# Calculated bulk modulus, density, transverse speed of sound and formation energy of crystals that contain silicon

The 16 crystals that contain silicon in the table below were treated with SevenNet-0 in SevenNet, and their calculated bulk modulus, density, transverse speed of sound and formation energy are listed.

| crystal | structure | bulk modulus (GPa) | density (g/cm³) | transverse speed of sound (km/s) | formation energy (eV/atom) |
|---|---|---|---|---|---|
| TiSiO4 | I4_1md | 252 | 4.17 | 5.559 | −2.779 |
| Mg2SiGeN4 | P2_1 | 158 | 3.73 | 4.724 | −0.919 |
| Al4SiSnO10 | Amm2 | 185 | 4.14 | 4.590 | −2.656 |
| Y2Si2O7 | Fd-3m | 210 | 5.04 | 4.576 | −3.088 |
| Hf2SiGeO8 | P-1 | 211 | 7.60 | 3.728 | −2.768 |
| TaVSi4 | C2/m | 183 | 6.86 | 3.055 | −0.385 |
| HfTiSi4 | P2/c | 137 | 6.20 | 2.924 | −0.570 |
| HfCd2SiN4 | Pc | 131 | 7.19 | 2.613 | −0.650 |
| CoNi3Si2 | Pmc2_1 | 179 | 7.40 | 2.606 | −0.554 |
| Cu4SiSnO8 | C2/m | 135 | 5.76 | 2.458 | −1.161 |
| LiCoIrSi | F-43m | 185 | 10.28 | 2.365 | −0.541 |
| Nb8Ni2SiSn | P422 | 195 | 8.19 | 2.084 | −0.186 |
| Ru2SiGe | P2_1 | 95 | 8.94 | 1.985 | −0.512 |
| ZnAg2SiS4 | I-42m | 51 | 4.25 | 1.833 | −0.471 |
| PdPtSi2 | Pmn2_1 | 153 | 9.74 | 1.720 | −0.624 |
| Ni2Pt2SiGe3 | Pm | 129 | 10.49 | 1.435 | −0.442 |

Of the crystals considered, TiSiO4 has the highest transverse speed of sound, at 5.559 km/s, whereas Ni2Pt2SiGe3, at 1.435 km/s, has the lowest. A higher density is, on the whole, accompanied by a lower transverse speed of sound. Hf2SiGeO8 and ZnAg2SiS4 depart from this pattern: with 7.60 g/cm³ against 4.25 g/cm³, Hf2SiGeO8 has the higher density, yet its transverse speed of sound of 3.728 km/s is higher than the 1.833 km/s found for ZnAg2SiS4. With densities of 4.17 g/cm³ and 4.25 g/cm³, TiSiO4 and ZnAg2SiS4 are nearly matched, but the transverse speed of sound of TiSiO4 is 5.559 km/s and that of ZnAg2SiS4 is 1.833 km/s. Of the crystals in the table, 5 contain oxygen. Their mean transverse speed of sound is 4.182 km/s, whereas the remaining crystals average 2.486 km/s.